## Young's modulus, elastic constant C44 and maximum zone-centre phonon frequency without LO shift of crystals of space group R3m

Take 14 crystals of space group R3m. Their Young's modulus, elastic constant C44 and maximum zone-centre phonon frequency without LO shift were worked out with PET-OMat-S in UPET 0.3.1, and that is what the table shows.

```
crystal      Young's modulus (GPa)  C44 (GPa)  max. phonon at Γ, no LO shift (cm⁻¹)
MgZn4Te2Se3                   53.9       17.1                                   274
TiCoPt3Si10                  106.9       28.9                                   383
Ga3In2N5                     194.4       63.3                                   665
GaInBiP                       60.8       19.2                                   308
Al4CdAs4Te                    79.2       25.1                                   359
ZrTi2Nb2N5                   321.9      166.4                                   548
Zn2NiAuGe2                    51.7       19.2                                   250
ZrNbSiC                      104.4       21.0                                   593
ZnCuTeS                       33.5       16.7                                   316
Hg5TeSe2S2                    39.1       13.5                                   239
V2CoIrSi8                    162.0      106.2                                   392
Hf6TaC4N3                    402.0      179.6                                   682
Al5Sb4As                      73.7       25.9                                   347
CdHgS2                        46.5       14.9                                   275
```

Of all the crystals here, the elastic constant C44 is highest for Hf6TaC4N3 (179.6 GPa) and lowest for Hg5TeSe2S2 (13.5 GPa). Looking across the table, a higher elastic constant C44 tends to come with a higher Young's modulus.

Compare Al5Sb4As with ZrNbSiC. The elastic constant C44 is higher for Al5Sb4As (25.9 GPa against 21.0 GPa), but the Young's modulus of Al5Sb4As is lower (73.7 GPa against 104.4 GPa). The mean elastic constant C44 is 136.4 GPa for the 3 crystals that contain nitrogen and 28.0 GPa for all the rest.